### Ionisation energy, minimum direct gap and electron affinity across films that contain sodium

This brief covers 6 films that contain sodium. The ionisation energy, minimum direct gap and electron affinity in the table come from my HSE03 calculations in VASP. Structures had been relaxed with PBE prior to these runs.

```
crystal         crystal structure                     film  ionisation energy (eV)  minimum direct gap (eV)  electron affinity (eV)
Na2BrCl(10-10)               R-3m                   10.8 Å                   6.081                    3.771                     2.3
NaLi2Bi(0001)                   –   8 Å, Na at the surface                   2.128                    0.354                     1.8
Na3P(0001)               P6_3/mmc                   17.7 Å                   2.918                    0.855                     2.1
NaMgAs(001)                P4/nmm                   21.6 Å                   3.252                    1.490                     1.8
NaBiS2(100)                  Fdd2                    8.1 Å                   5.257                    2.441                     3.0
Na2Li4Te3(111)                  –  11 Å, Na at the surface                   3.163                    1.999                     1.2
```

- Na2BrCl(10-10) has the largest minimum direct gap here (3.771 eV), while NaLi2Bi(0001) has the smallest (0.354 eV).
- On the whole, the minimum direct gap follows the ionisation energy: a higher ionisation energy mostly comes with a larger minimum direct gap.
- I note an exception in NaMgAs(001) and Na2Li4Te3(111). The ionisation energy is 3.252 eV for NaMgAs(001) and 3.163 eV for Na2Li4Te3(111), and the minimum direct gap is 1.490 eV and 1.999 eV, so the minimum direct gap of NaMgAs(001) is smaller.